This table lists band gap, electron affinity and ionisation energy for 8 films with (110) faces, all calculated with HSE06 in VASP 6.6.1. Before any of this, the crystal structures were relaxed using PBE.

| crystal | crystal structure | film | band gap (eV) | electron affinity (eV) | ionisation energy (eV) |
|---|---|---|---|---|---|
| RbKAu2(110) | Heusler | 14.5 Å | 0.657 | 2.8 | 3.449 |
| YScN2(110) | P4/mmm | 21.3 Å | 1.009 | 2.8 | 3.766 |
| PbS(110) | rock salt | 12.7 Å | 1.789 | 3.2 | 5.026 |
| ZnSe2(110) | Pa-3 | 4.5 Å | 2.024 | 3.9 | 5.960 |
| CdSe(110) | zinc blende | 8.7 Å | 2.231 | 4.1 | 6.307 |
| CdTe(110) | zinc blende | 7.0 Å | 2.232 | 3.6 | 5.785 |
| MgZnO2(110) | P4/mmm | 4.3 Å | 2.713 | 2.9 | 5.643 |
| SiO2(110) | rutile | 6.0 Å | 5.813 | 3.6 | 9.457 |

- Roughly speaking, crystals with a higher ionisation energy tend to have a larger band gap too.
- ZnSe2(110) and MgZnO2(110) don't follow the trend. The ionisation energy of ZnSe2(110) is 5.960 eV, that of MgZnO2(110) 5.643 eV, yet ZnSe2(110) has the smaller band gap: 2.024 eV against 2.713 eV.
- SiO2(110) has the largest band gap here, 5.813 eV. At the other end is RbKAu2(110), with 0.657 eV.